This page collects the calculated density, effective hole mass, formation energy and band gap of 6 crystals that contain germanium, obtained with SCAN in VASP.

```
crystal,density (g/cm³),hole mass (mₑ),formation energy (eV/atom),band gap (eV)
Si13Ge (R3),2.575,0.2,0.004,0.8
SiGe (wurtzite),3.925,0.2,0.046,0.7
La6Ag2SiGeS14 (P3),4.786,1.2,-1.832,2.3
SiGe9 (Imm2),5.009,0.1,0.007,0.4
Sc4Au4Ge3Sn (P-43m),8.854,0.2,-0.990,0.5
ZrPtGe (half-Heusler),10.378,0.4,-1.322,1.5
```

La6Ag2SiGeS14 tops the table in band gap with 2.3 eV, while SiGe9 is at the bottom with 0.4 eV. On the whole, the band gap is larger where the effective hole mass is larger.